Calculated elastic constant C44, mean nearest-neighbour distance, longitudinal speed of sound and Debye temperature for crystals that contain zirconium

This table reports calculated elastic constant C44, mean nearest-neighbour distance, longitudinal speed of sound and Debye temperature for 6 crystals that contain zirconium. The calculations used MACE-MPA-0 in MACE.

```
crystal,structure,C44 (GPa),mean nearest-neighbour distance (Å),longitudinal speed of sound (km/s),elastic Debye temperature (K)
Sc7ZrN8,Fm-3m,179.38,2.26,9.57,870
Zr2NbCN2,I4mm,99.56,2.23,7.83,624
ZrNbC2,P-3m1,85.79,2.32,7.45,552
ZrGeO4,R-3m,167.00,2.09,7.11,526
ZrGaCo2,Heusler,103.89,2.62,5.76,417
Zr3Ge3N8,R3,38.70,1.91,5.61,409
```

With 870 K, Sc7ZrN8 shows the highest Debye temperature of the crystals listed, whereas Zr3Ge3N8 shows the lowest Debye temperature, 409 K. Sorting by Debye temperature and sorting by longitudinal speed of sound give identical sequences.